## Densities of states near the Fermi level of crystals that contain nitrogen

The table holds calculated densities of states near the Fermi level for 12 crystals that contain nitrogen. The method was PBE, and the program was CP2K. All structures were first relaxed. This was done with LDA. The mean atomic mass needs no calculation of the crystal. The formula is enough.

```
crystal     structure  mean atomic mass (u)  DOS within 0.2 eV of the Fermi level (states/eV per atom)
Ta6CN2           P312                 125.1                                                       0.29
TaN             P-62m                  97.5                                                       0.09
NbW2CN2         P-6m2                  83.4                                                       0.29
ZrWN2            Pmm2                  75.8                                                       0.08
TaMo2N3         P-6m2                  69.1                                                       0.44
WMo3N4          P-3m1                  66.0                                                       0.35
Zr2Hf2TiN5       I4mm                  65.7                                                       0.35
Hf2Ti3CN4        C2/m                  56.9                                                       0.35
TaNbV2CN3        P4mm                  53.7                                                       0.59
ZrNb4N5        I4/mmm                  53.3                                                       0.39
NbAlN2           R-3m                  37.0                                                       0.23
YSc4N5           R-3m                  33.9                                                       0.03
```

Sort the crystals by mean atomic mass. The density of states near the Fermi level then rises and falls without a clear trend. TaNbV2CN3 has the highest density of states near the Fermi level in the table, 0.59 states/eV per atom. The lowest density of states near the Fermi level belongs to YSc4N5, with 0.03 states/eV per atom.